We compute the band gap, volume per atom and net spin moment per atom of 16 crystals of space group Fm-3m with PBEsol, using Quantum ESPRESSO, and collect the results in the table.

```
crystal     band gap (eV)  volume per atom (Å³)  net moment per atom (μB)
Rb2KCrF6             2.31                  16.9                       0.3
Fe3Sn                0.00                  13.0                       1.6
Sr2TiReO6            0.00                  11.9                       0.0
Ba2ZnReO6            0.00                  13.2                       0.1
K2MnAgF6             0.00                  15.3                       0.4
TiMnPb2O6            0.65                  11.5                       0.3
Fe3Pd                0.00                  12.4                       2.2
Sr2NiMoSe6           0.00                  23.1                       0.1
Ba2MgReO6            0.00                  13.0                       0.1
Cs2CuF6              0.00                  19.2                       0.1
Rb2KVF6              0.00                  17.2                       0.2
AlRu3                0.00                  13.6                       0.3
Ti3Mo                0.00                  16.0                       0.5
La2MnAlSe6           0.00                  22.9                       0.4
ZrFeF6               0.00                  16.5                       0.5
Mg2FeF6              0.00                  11.5                       0.5
```

Fe3Sn and Ba2ZnReO6 have nearly the same volume per atom (13.0 Å³ and 13.2 Å³) but clearly different values of the net spin moment per atom (1.6 μB and 0.1 μB). Sorting by the volume per atom leaves the net spin moment per atom without any clear pattern. The 4 crystals that contain oxygen have a mean volume per atom of 12.4 Å³, the others one of 16.5 Å³.